Here are calculated values for 8 point defects in crystals that contain tantalum, covering outward shift of the neighbours and maximum shift of a host atom, obtained with CHGNet 0.3.0 using the chgnet package.

| crystal | crystal structure | defect | mean outward shift of neighbours (Å) | max. shift of a host atom (Å) |
|---|---|---|---|---|
| TaNbCo4 | F-43m | Nb vacancy, cell of 23 atoms | -0.021 | 0.164 |
| Lu2TaNbO8 | P2 | Lu vacancy (site 2 of 2), cell of 23 atoms | 0.180 | 0.297 |
| TaMoSe2S2 | – | Ta vacancy, sheet, cell of 35 atoms | -0.100 | 0.185 |
| Li2TaNbO6 | R3 | Li-on-Nb antisite, cell of 40 atoms | 0.207 | 0.411 |
| ScTaSi2O8 | I-4m2 | Ta vacancy, cell of 47 atoms | 0.168 | 0.270 |
| La2TaNbO8 | P2 | O vacancy (site 4 of 4), cell of 23 atoms | 0.283 | 0.308 |
| Ta2VO6 | P4_2/mnm | V-on-Ta antisite, cell of 36 atoms | 0.064 | 0.153 |
| Ta2Nb3N5 | P-6m2 | Ta vacancy, cell of 39 atoms | 0.049 | 0.109 |

There is a general tendency for the outward shift of the neighbours to be larger where the maximum shift of a host atom is larger, with some exceptions. One pair that goes against the trend is the Ta vacancy in TaMoSe2S2 and the V-on-Ta antisite in Ta2VO6. The maximum shift of a host atom is 0.185 Å for the Ta vacancy in TaMoSe2S2 and 0.153 Å for the V-on-Ta antisite in Ta2VO6, while the outward shift of the neighbours is -0.100 Å and 0.064 Å, so the outward shift of the neighbours of the Ta vacancy in TaMoSe2S2 is smaller despite its larger maximum shift of a host atom. The maximum shift of a host atom is largest for the Li-on-Nb antisite in Li2TaNbO6, at 0.411 Å, and smallest for the Ta vacancy in Ta2Nb3N5, at 0.109 Å. The 5 crystals that contain oxygen have a mean maximum shift of a host atom of 0.288 Å, against 0.153 Å for the rest.